For each of 8 point defects in crystals that contain iodine the table gives change in volume per atom and gap between filled and empty levels from PBE calculations run in Quantum ESPRESSO.

<table>
<tr><th>crystal</th><th>crystal structure</th><th>defect</th><th>change in volume (%)</th><th>gap between filled and empty levels (eV)</th></tr>
<tr><td>CsAuI3</td><td>I4/mmm</td><td>8.33% Te</td><td>4.9</td><td>0.000</td></tr>
<tr><td>RbKIBr</td><td>P4/mmm</td><td>25% Ba</td><td>3.7</td><td>0.000</td></tr>
<tr><td>CuAgHgI4</td><td>P222</td><td>Sb-doped, cell of 28 atoms</td><td>3.2</td><td>0.000</td></tr>
<tr><td>KIO3</td><td>P1</td><td>25% Si</td><td>1.4</td><td>0.000</td></tr>
<tr><td>BaIF</td><td>P4/nmm</td><td>Te-doped, cell of 24 atoms</td><td>0.3</td><td>0.228</td></tr>
<tr><td>Sr2TlAsI2</td><td>P-6m2</td><td>In-doped, +0.75% biaxial strain in the (0001) plane, cell of 24 atoms</td><td>-0.1</td><td>0.346</td></tr>
<tr><td>CsTlICl</td><td>P4mm</td><td>25% Se</td><td>-0.2</td><td>0.117</td></tr>
<tr><td>RbI</td><td>rock salt</td><td>Br-doped, cell of 32 atoms</td><td>-1.1</td><td>3.775</td></tr>
</table>

In this table, a larger change in volume per atom usually comes with a smaller gap between filled and empty levels. Not every pair fits. Although the change in volume per atom of Te-doped BaIF is larger than that of CsTlICl with 25% Se (0.3 %, -0.2 %), its gap between filled and empty levels, 0.228 eV, is larger than the 0.117 eV of CsTlICl with 25% Se.